### Calculated electron affinity and minimum direct gap of films that contain chlorine

This table gives the electron affinity and minimum direct gap of 8 films that contain chlorine, as obtained from LDA calculations carried out in SIESTA. Before these calculations, the structures were relaxed with a different method, PBEsol.

| crystal | crystal structure | film | electron affinity (eV) | minimum direct gap (eV) |
|---|---|---|---|---|
| K4NaCl5(010) | Immm | 12.3 Å | 1.3 | 4.982 |
| K3Na2Cl5(100) | Immm | 8.3 Å | 1.4 | 4.293 |
| NaAgBrCl(11-20) | R3m | 4.1 Å | 3.2 | 2.817 |
| Mg3ClF5(110) | – | 10 Å, Cl at the surface | 4.1 | 2.470 |
| TlBiCl4(010) | Cmmm | 20.2 Å | 5.1 | 1.655 |
| Cs2Ga2Br3Cl3(110) | Fmm2 | 15.0 Å | 4.6 | 1.127 |
| AgBi2S3Cl(010) | P2_1/m | 7.9 Å | 4.4 | 0.905 |
| Ge3Cl(111) | – | 10 Å, H-capped, Cl at the surface | 5.7 | 0.267 |

The minimum direct gap is largest for K4NaCl5(010) (4.982 eV) and smallest for Ge3Cl(111) (0.267 eV). Looking down the table, one sees that the electron affinity mostly runs opposite to the minimum direct gap: crystals with a larger minimum direct gap usually have a smaller electron affinity. TlBiCl4(010) is an exception to this trend: its minimum direct gap is larger than that of AgBi2S3Cl(010) (1.655 eV against 0.905 eV), yet its electron affinity is larger (5.1 eV against 4.4 eV). If the table is split into the 3 crystals that contain sodium and the others, the mean minimum direct gap is 4.031 eV for the first group and 1.285 eV for the second.